Here we have 8 films with (010) faces. For each one, the minimum direct gap, ionisation energy and electron affinity were calculated with TPSS in VASP. The structures were relaxed beforehand. That was done with r2SCAN.

```
crystal        crystal structure    film  minimum direct gap (eV)  ionisation energy (eV)  electron affinity (eV)
GeSnO4(010)                 Cmmm   6.6 Å                     1.59                   7.706                   6.114
Cd3SeS2(010)                Imm2  18.8 Å                     1.31                   5.782                   4.472
In3SbAsP(010)               Imm2   6.6 Å                     0.74                   4.670                   4.426
Al2InSb3(010)               Imm2  20.0 Å                     1.19                   4.721                   4.079
Pb5Se2S3(010)               Immm   9.2 Å                     1.00                   4.468                   3.471
CaLiN(010)                  Pnma   7.3 Å                     0.97                   2.943                   2.127
Li5AlO4(010)                Pmmn   9.6 Å                     3.39                   4.774                   1.398
RbK2Cl3(010)                Immm   6.4 Å                     5.16                   6.146                   0.984
```

- GeSnO4(010) has the highest ionisation energy here, 7.706 eV. CaLiN(010) has the lowest, 2.943 eV.
- Now compare the minimum direct gap with the ionisation energy. Crystals whose minimum direct gap is larger mostly have a higher ionisation energy too. This is a tendency, not a strict rule.
- Compare Pb5Se2S3(010) with In3SbAsP(010). The minimum direct gap is 1.00 eV for Pb5Se2S3(010) and 0.74 eV for In3SbAsP(010). The ionisation energy is 4.468 eV for Pb5Se2S3(010) and 4.670 eV for In3SbAsP(010). So here the trend breaks, since the ionisation energy of Pb5Se2S3(010) is lower.